All formation energy, transverse speed of sound, volume per atom and Poisson's ratio values in the following table come from PET-OMAD-S calculations in UPET. The table covers 11 crystals that contain niobium.

| crystal | formation energy (eV/atom) | transverse speed of sound (km/s) | volume per atom (Å³) | Poisson's ratio |
|---|---|---|---|---|
| NbMoSi4 (Cmme) | -0.5747 | 4.6 | 13.8 | 0.206 |
| Ti3Ta2NbC6 (P2/m) | -0.8659 | 4.3 | 10.4 | 0.243 |
| TaNbP2 (Pc) | -1.0668 | 3.4 | 15.5 | 0.273 |
| HfNbV2N4 (P-6m2) | -1.3734 | 4.1 | 9.6 | 0.274 |
| NbMoSi (P-62m) | -0.6009 | 3.7 | 15.1 | 0.277 |
| Nb5CN4 (R-3m) | -1.0888 | 4.1 | 10.6 | 0.295 |
| TaNbSb2 (Cm) | -0.1275 | 2.5 | 20.7 | 0.299 |
| NbRhSi (half-Heusler) | -0.6803 | 3.4 | 16.6 | 0.302 |
| Ti2TaNbSi4 (Pmmm) | -0.5004 | 3.0 | 15.0 | 0.327 |
| NbMo3 (P4/mmm) | -0.0718 | 2.8 | 15.8 | 0.344 |
| NbMo2 (CdI2 type) | -0.0712 | 2.8 | 16.0 | 0.349 |

Of all entries, NbMoSi4 has the highest transverse speed of sound, at 4.6 km/s, and TaNbSb2 the lowest, at 2.5 km/s. A higher transverse speed of sound tends to come with a smaller volume per atom here, although the pattern is not strict. Among the exceptions I count NbMoSi4 and HfNbV2N4. Here the crystal with the higher transverse speed of sound, NbMoSi4 (4.6 km/s against 4.1 km/s), has the larger volume per atom (13.8 Å³ against 9.6 Å³).